### Calculated density and mean nearest-neighbour distance of crystals that contain zinc

For this exercise we take 7 crystals that contain zinc and tabulate their density and mean nearest-neighbour distance, values that were calculated with HSE12 using the unnamed code.

```json
[
  {"crystal": "ZnCo2Si", "structure": "P4/mmm", "density (g/cm³)": 8.221, "mean nearest-neighbour distance (Å)": 2.356},
  {"crystal": "ZnCd2Co6Si3", "structure": "Cmmm", "density (g/cm³)": 8.567, "mean nearest-neighbour distance (Å)": 2.384},
  {"crystal": "Ca2ZnTe3", "structure": "P6_322", "density (g/cm³)": 4.885, "mean nearest-neighbour distance (Å)": 3.091},
  {"crystal": "Zn2CdCo6Si3", "structure": "Cmmm", "density (g/cm³)": 8.362, "mean nearest-neighbour distance (Å)": 2.364},
  {"crystal": "ZnTe", "structure": "NiAs type", "density (g/cm³)": 6.743, "mean nearest-neighbour distance (Å)": 2.875},
  {"crystal": "CaZnTe2", "structure": "P-31m", "density (g/cm³)": 5.266, "mean nearest-neighbour distance (Å)": 3.016},
  {"crystal": "CaZn5Te6", "structure": "P-31m", "density (g/cm³)": 6.213, "mean nearest-neighbour distance (Å)": 2.892}
]
```

As a rule, though not without exceptions, a larger mean nearest-neighbour distance goes together with a lower density in this table. ZnCd2Co6Si3 and ZnCo2Si go against this tendency. ZnCd2Co6Si3 has the larger mean nearest-neighbour distance (2.384 Å against 2.356 Å), yet its density is higher: 8.567 g/cm³ against 8.221 g/cm³. The 4 crystals that contain tellurium have a mean density of 5.777 g/cm³, while the others average 8.383 g/cm³.